The table below lists the change in volume per atom and maximum gap near the Fermi level of 13 point defects in crystals that contain antimony, all calculated with PBE in VASP.

```
crystal      crystal structure                      defect  change in volume (%)  max. gap near the Fermi level (eV)
Sr3SbN                   Pm-3m  Bi-doped, cell of 35 atoms                 0.341                               0.262
Al3GaSb2As2               Fmm2  Si-doped, cell of 32 atoms                -0.012                               0.262
Al7Sb3As4                  R3m  Se-doped, cell of 42 atoms                -0.747                               0.262
Ba2AgSb                Heusler  Zn-doped, cell of 32 atoms                 0.250                               0.273
AlGaSbAs                  P3m1                    11.1% Si                -0.437                               0.299
Li3Sb                    Fm-3m                    16.7% Pb                16.198                               0.328
Al4SbAs3                  Amm2                      25% Ge                -1.497                               0.506
Rb2Mg2BiSb                P4mm  Na-doped, cell of 24 atoms                 1.299                               0.559
Al4Sb2AsP                  R3m  Ge-doped, cell of 32 atoms                 0.673                               0.655
Al4InSb5                   R3m  Ge-doped, cell of 30 atoms                -1.631                               0.676
Al4Sb3P                  P-43m  Ge-doped, cell of 32 atoms                -1.375                               0.708
YbMg2BiSb                 P3m1                     16.7% K                 1.683                               0.774
B2SbAs                   P-4m2  Ge-doped, cell of 32 atoms                -1.784                               0.883
```

No clear connection between the change in volume per atom and the maximum gap near the Fermi level was found in this set.